# Data for crystals that contain mercury: calculated effective electron mass, band gap and effective hole mass

Listed here are 12 crystals that contain mercury with their effective electron mass, band gap and effective hole mass. These are calculated values, obtained with PBE in GPAW, not measurements. All structures were first relaxed with PBEsol. Only then were the listed properties calculated, with a different method. Unlike the other columns, the mean atomic mass was not calculated but simply taken from the formula.

```
crystal      structure  electron mass (mₑ)  band gap (eV)  mean atomic mass (u)  hole mass (mₑ)
ZnCdHg2S4           Pm               0.072          0.449                 88.40           0.184
MgZnHgTe3         C222               0.077          0.798                112.18           0.191
CdHgSnSe2S2         C2               0.135          0.883                 93.40           0.292
Ga2HgSe4           I-4               0.114          1.060                 93.70           0.235
Zn3HgSe4            Pm               0.066          0.575                 89.08           0.177
AlGaHgTe4          I-4               0.123          1.213                115.38           0.220
CdHgS2          Pmn2_1               0.055          0.373                 94.28           0.151
BeHgS2           P-4m2               0.169          1.195                 68.43           0.316
Zn5HgTe4Se2       P3m1               0.064          0.421                 99.65           0.169
MgCdHgS3          P3m1               0.112          0.793                 72.25           0.279
ZnHgS2          Pmn2_1               0.097          0.621                 82.52           0.241
BeHg3S4          P-43m               0.087          0.481                 92.38           0.888
```

Broadly, the effective hole mass follows the effective electron mass: a larger effective electron mass mostly goes with a larger effective hole mass. Compare AlGaHgTe4 with BeHg3S4: the effective electron mass of AlGaHgTe4 is larger (0.123 mₑ against 0.087 mₑ), while its effective hole mass is smaller (0.220 mₑ against 0.888 mₑ). This runs against the tendency. Among these crystals the effective hole mass is largest for BeHg3S4 and smallest for CdHgS2, with values of 0.888 mₑ and 0.151 mₑ.